### Density and band gap computed for crystals of space group Fm-3m

For 7 crystals of space group Fm-3m we calculated the density and band gap with PBEsol, using VASP, and the results are collected in the table below.

\begin{tabular}{lrr}
\hline
crystal & density (g/cm³) & band gap (eV) \\
\hline
La2TiNiS6 & 5.00 & 0.0 \\
Ag2SnCl6 & 4.25 & 1.4 \\
Na2LiScF6 & 2.85 & 6.1 \\
Na2LiAlF6 & 3.01 & 6.7 \\
AgW2O6 & 8.32 & 0.0 \\
Rb2ZrCl6 & 3.06 & 3.5 \\
SrSn2PbO6 & 7.74 & 1.4 \\
\hline
\end{tabular}

The band gap and the density broadly move in opposite directions: a larger band gap usually comes with a lower density. Na2LiAlF6 and Na2LiScF6 run against this tendency. Although the band gap of Na2LiAlF6 is larger, 6.7 eV as against 6.1 eV, its density (3.01 g/cm³) is higher than that of Na2LiScF6 (2.85 g/cm³). The highest density in the table belongs to AgW2O6, at 8.32 g/cm³, while Na2LiScF6 has the lowest, at 2.85 g/cm³.